# Computed density and mean nearest-neighbour distance for crystals that contain silicon

Calculated density and mean nearest-neighbour distance for 15 crystals that contain silicon follow. Method: r2SCAN, program: VASP 6.6.1. Unlike the other columns, mean atomic mass is fixed by the formula.

| crystal | structure | density (g/cm³) | mean atomic mass (u) | mean nearest-neighbour distance (Å) |
|---|---|---|---|---|
| Si11Ge | Cm | 2.6 | 32 | 2.35 |
| Si9Ge | Cm | 2.7 | 33 | 2.36 |
| Si11Sn | Pmm2 | 2.8 | 36 | 2.37 |
| SnSiO4 | P321 | 3.0 | 35 | 1.74 |
| ZnAg2SiS4 | I-4 | 4.4 | 55 | 2.27 |
| Mg3Si2Ge2SnN8 | P1 | 4.4 | 32 | 1.86 |
| Si4Ge4SnC | Cm | 4.5 | 53 | 2.24 |
| Ti4Si3Ge | Fmmm | 4.9 | 44 | 2.63 |
| CdSiSb2 | I-42d | 5.2 | 96 | 2.65 |
| AlCo2SiGe2 | P-4m2 | 6.3 | 53 | 2.39 |
| CrMo2SiN4 | P-6m2 | 7.5 | 41 | 2.04 |
| Ta2MoSi6 | I4/mmm | 8.2 | 70 | 2.63 |
| Rh2SiGe | Pmc2_1 | 8.9 | 77 | 2.43 |
| Ni2OsSi | Heusler | 11.9 | 84 | 2.48 |
| TiPt6Si2 | P-6 | 15.7 | 142 | 2.49 |

The largest mean nearest-neighbour distance in the table belongs to CdSiSb2 (2.65 Å), the smallest to SnSiO4 (1.74 Å). In most pairs of crystals, the one with the higher mean atomic mass also has the larger mean nearest-neighbour distance. An exception: Si4Ge4SnC has a higher mean atomic mass than Si11Sn (53 u, 36 u), while its mean nearest-neighbour distance of 2.24 Å is smaller than the 2.37 Å of Si11Sn. The same break in the trend shows for Rh2SiGe and Ti4Si3Ge. The mean atomic mass of Rh2SiGe is higher, 77 u against 44 u, while its mean nearest-neighbour distance (2.43 Å) is smaller than that of Ti4Si3Ge (2.63 Å).